**Crystals of three elements: densities of states near the Fermi level**

Calculations with RPBE in SIESTA gave the densities of states near the Fermi level of 6 crystals of three elements. The table below shows the results. The crystal structures had been relaxed with PBEsol before these calculations. The column for mean atomic mass is taken from the formula of each crystal. It is not a calculated result.

\begin{tabular}{lrrr}
\hline
crystal & structure & mean atomic mass (u) & DOS within 0.2 eV of the Fermi level (states/eV per atom) \\
\hline
LaTiO3 & R-3c & 46.95 & 0.46 \\
SrPd2Ge2 & I4/mmm & 89.14 & 0.55 \\
Sr2MoO4 & I4/mmm & 47.88 & 0.35 \\
SrNi2As2 & I4/mmm & 70.97 & 0.54 \\
CaFe2As2 & I4/mmm & 60.32 & 0.47 \\
TiSiGe & Fdd2 & 49.53 & 0.36 \\
\hline
\end{tabular}

- Most crystals with a higher density of states near the Fermi level also show a higher mean atomic mass.
- LaTiO3 and Sr2MoO4 are an exception. LaTiO3 has the higher density of states near the Fermi level (0.46 states/eV per atom against 0.35 states/eV per atom). Yet its mean atomic mass is lower, at 46.95 u against 47.88 u.
- Among these crystals, the density of states near the Fermi level is highest for SrPd2Ge2 and lowest for Sr2MoO4. The values are 0.55 states/eV per atom and 0.35 states/eV per atom.